# Crystals that contain antimony: density, volume per atom and elastic constant C44

Below, 6 crystals that contain antimony are listed together with their density, volume per atom and elastic constant C44. All values were computed in UPET with PET-OMAD-S.

```
crystal    structure  density (g/cm³)  volume per atom (Å³)  C44 (GPa)
Mo6SbTe8         R-3              7.9                24.190         27
TlSbTe2         R-3m              7.5                32.214         30
Mo6SbSe8         R-3              7.4                20.020         41
Ti3Sb          Pm-3n              6.4                17.090         25
AlInSbN          R3m              5.4                21.344         24
Mg3Sb2As4      P-43m              4.1                27.639          0
```

A higher elastic constant C44 is, for most entries, accompanied by a higher density. One exception concerns Mo6SbSe8 and Mo6SbTe8. The elastic constant C44 is higher for Mo6SbSe8 (41 GPa) than for Mo6SbTe8 (27 GPa), whereas the density is lower for Mo6SbSe8 (7.4 g/cm³) than for Mo6SbTe8 (7.9 g/cm³). Mo6SbSe8 and Mg3Sb2As4 mark the two ends of the elastic constant C44 range, at 41 GPa and 0 GPa respectively.